For 6 selenium interstitials in crystals that contain selenium, the maximum shift of a host atom and maximum gap near the Fermi level were determined by calculation. The method was PBE and the code was the unnamed code.

```
crystal,crystal structure,defect,max. shift of a host atom (Å),max. gap near the Fermi level (eV)
Li2Se,antifluorite,"Se interstitial, cell of 49 atoms",1.1,2.151
Zn2TeSe,P3m1,"Se interstitial, cell of 37 atoms",1.2,0.628
Cd2SeS,P3m1,"Se interstitial, cell of 37 atoms",1.3,0.446
Ge2Se3S,C2,"Se interstitial, cell of 49 atoms",1.1,1.637
Zn3Cd2SeS4,R3m,"Se interstitial, cell of 41 atoms",1.3,0.698
SrSe,rock salt,"Se interstitial, cell of 33 atoms",0.5,2.013
```

A larger maximum shift of a host atom is, for the most part, accompanied by a smaller maximum gap near the Fermi level. Comparing the Se interstitial in Li2Se with the Se interstitial in SrSe illustrates a departure from the trend. With a maximum shift of a host atom of 1.1 Å against 0.5 Å, the Se interstitial in Li2Se might be expected to follow the pattern, yet its maximum gap near the Fermi level of 2.151 eV is larger than the 2.013 eV found for the Se interstitial in SrSe. The largest maximum gap near the Fermi level in the table belongs to the Se interstitial in Li2Se (2.151 eV), and the smallest to the Se interstitial in Cd2SeS (0.446 eV). Averaged over the 3 crystals that contain sulfur, the maximum gap near the Fermi level is 0.927 eV. For the other crystals the mean is 1.597 eV.